This table gives calculated values of the net spin moments per atom for 7 crystals that contain iron. The calculations were carried out with PBEsol in FLEUR. The crystal structures were relaxed beforehand with a different method, PBE. The mean atomic mass needs no calculation, since it is determined by the formula of each crystal.

```
crystal            mean atomic mass (u)  net moment per atom (μB)
FeCoPd2 (F-43m)                    81.9                      1.36
MnFeNi9Pt (P4mm)                   69.5                      0.99
MnFe2CoNi8 (C2/m)                  57.9                      1.27
Fe4Ni (I4/mmm)                     56.4                      2.06
Fe2P (P-62m)                       47.6                      0.97
FeGeH2 (Cmmm)                      32.6                      0.00
TiFeO3 (R-3)                       30.3                      0.80
```

The net spin moment per atom ranges from 0.00 μB for FeGeH2 to 2.06 μB for Fe4Ni. As a rule, though not without exceptions, the crystals whose mean atomic mass is higher are also those whose net spin moment per atom is larger. Not every pair follows this rule. With 69.5 u against 56.4 u, MnFeNi9Pt has a higher mean atomic mass than Fe4Ni, but its net spin moment per atom is smaller: 0.99 μB compared with 2.06 μB. If the table is divided into the 3 crystals that contain nickel and the others, the mean net spin moment per atom of the two groups is 1.44 μB and 0.78 μB respectively.